Work function and maximum atomic spin moment for a set of films with (001) faces

I calculated work function and maximum atomic spin moment for 7 films with (001) faces with PBE, using VASP 6.6.1. The results are collected in the table below.

| crystal | crystal structure | film | work function (eV) | max. spin moment of an atom (μB) |
|---|---|---|---|---|
| GdN(001) | – | 10 Å, Gd at the surface | 2.644 | 6.80 |
| CrSi(001) | P2_13 | 4.6 Å | 4.605 | 0.00 |
| Mn2As(001) | P4/nmm | 19.0 Å | 3.551 | 3.41 |
| Fe(001) | bcc | 21.2 Å | 3.895 | 2.94 |
| MnGaGe(001) | P4/nmm | 11.7 Å | 4.726 | 2.27 |
| FeMo2(001) | – | 13 Å, Mo at the surface | 4.912 | 2.23 |
| CrMoSiGe(001) | P2_1 | 14.5 Å | 4.194 | 1.91 |

I find the largest maximum atomic spin moment for GdN(001) (6.80 μB) and the smallest for CrSi(001) (0.00 μB). Crystals with a larger maximum atomic spin moment mostly have a smaller work function. An exception is MnGaGe(001): its maximum atomic spin moment (2.27 μB) is larger than that of CrMoSiGe(001) (1.91 μB), yet its work function (4.726 eV) is larger than that of CrMoSiGe(001) (4.194 eV). Comparing FeMo2(001) with CrSi(001) gives another exception. FeMo2(001) has the larger maximum atomic spin moment, 2.23 μB compared with 0.00 μB. Its work function, however, is larger, with 4.912 eV for FeMo2(001) and 4.605 eV for CrSi(001).